**Films that contain aluminium: mean nearest-neighbour distance and surface energy**

For 10 films that contain aluminium, the table gives the mean nearest-neighbour distance and surface energy as calculated with PET-OMat-S using UPET 0.3.1.

```
crystal             crystal structure    film  mean nearest-neighbour distance (Å)  surface energy (J/m²)
AlInBi2(11-20)                   R-3m   6.4 Å                                2.937                   0.37
AlAg3(100)                       Pmmn   4.6 Å                                2.801                   0.74
AlCo2Ni(100)                   I4/mmm   5.3 Å                                2.481                   2.27
AlFe(110)                   CsCl type  16.3 Å                                2.475                   1.85
AlGa2As3(11-20)                  P3m1   8.0 Å                                2.465                   0.60
AlNiCu(100)                      I4mm   4.4 Å                                2.464                   1.95
Al3Ga2SbAs4(11-20)                R3m   4.1 Å                                2.449                   0.47
AlInP2(11-20)                    P3m1  14.0 Å                                2.412                   0.59
AlP(10-10)                   wurtzite  16.8 Å                                2.354                   0.79
ScAlGaN3(11-20)                  P3m1   7.6 Å                                2.010                   2.23
```

The surface energy and the mean nearest-neighbour distance vary here without a clear connection.